The following table holds density, elastic constant C11 and volume per atom of 6 crystals of space group P6/mmm that contain tantalum, as computed with PBEsol in VASP 6.6.1.

```
crystal	density (g/cm³)	C11 (GPa)	volume per atom (Å³)
TaCu2	12.8	344.0	13.358
TaB2	12.4	630.2	9.051
TaAl2	8.1	186.4	15.959
Ta	16.7	301.2	18.003
Hf3TaB8	11.7	624.2	9.533
HfTa3B8	12.2	621.2	9.197
```

The table shows the volume per atom mostly running against the elastic constant C11: higher elastic constant C11, smaller volume per atom. Not every pair follows the pattern. For Ta and TaAl2, the elastic constants C11 are 301.2 GPa and 186.4 GPa, so Ta has the higher elastic constant C11, yet the volumes per atom are 18.003 Å³ and 15.959 Å³, and the volume per atom of Ta is the larger one.